The table below collects the calculated elastic constant C33 and elastic constant C12 of 13 crystals of space group I-4, obtained with MACE-MPA-0 in MACE 0.3.16.

```
crystal,C33 (GPa),C12 (GPa)
Cu4SiSnO8,125,94
Li2CdSiS4,51,26
LuHf2TaO8,310,108
YScTa2O8,200,162
YTlGe2N4,121,107
MgCdSi2P4,86,71
Mg4SiSnO8,144,94
ZnSi2GeN4,178,126
BeCd4Se5,61,33
Al4AsP3O16,59,2
MgCu4O5,108,119
CaCu2PbSe4,44,40
ScZn2PN4,226,120
```

Broadly, the elastic constant C12 and the elastic constant C33 move in the same direction: the higher the one, the higher the other, with some exceptions. One exception is ZnSi2GeN4: its elastic constant C12 is higher than that of LuHf2TaO8 (126 GPa against 108 GPa), yet its elastic constant C33, 178 GPa, is lower than that of LuHf2TaO8, 310 GPa. On average, the elastic constant C12 is 43 GPa for the 3 crystals that contain cadmium, against 97 GPa for the rest.